Crystals of space group Imm2 and their computed Poisson's ratio, effective hole mass and Debye temperature

Calculations with PBEsol in VASP supply the Poisson's ratio, effective hole mass and Debye temperature of 17 crystals of space group Imm2, and the table collects the results.

```
crystal     Poisson's ratio  hole mass (mₑ)  elastic Debye temperature (K)
Cd3SeS2              0.3691           0.222                         205.10
Mg2Zn3O5             0.3605           1.186                         444.24
ZnCdHgS3             0.3583           0.199                         224.24
Sc2AlN3              0.3518           2.058                         564.25
MgCdHgTe3            0.3508           0.164                         154.81
Zn3Hg2SeS4           0.3469           0.176                         236.50
Zn3TeSeS             0.3052           0.230                         272.16
Zn3Te2Se             0.2995           0.188                         237.93
AlIn2SbP2            0.2891           0.102                         286.87
AlIn2P3              0.2864           0.223                         344.72
Al2InAsP2            0.2809           0.247                         377.35
Al4InAs2P3           0.2797           0.286                         399.06
Al3Sb2As             0.2724           0.188                         307.18
Mg4H3F5              0.2678           1.473                         617.54
Si9Ge                0.2274           0.205                         577.80
Si4SnC5              0.1875           0.586                         890.21
B3Sb2As              0.1735           0.214                         520.66
```

If we order the crystals by effective hole mass, we see that those with a larger effective hole mass mostly also have a higher Debye temperature, though not in every case. Cd3SeS2 and AlIn2SbP2 run against this tendency. Cd3SeS2 has the larger effective hole mass (0.222 mₑ against 0.102 mₑ), while its Debye temperature of 205.10 K is lower than the 286.87 K of AlIn2SbP2. If we separate out the 3 crystals that contain magnesium, their mean effective hole mass is 0.941 mₑ, while the others average 0.366 mₑ.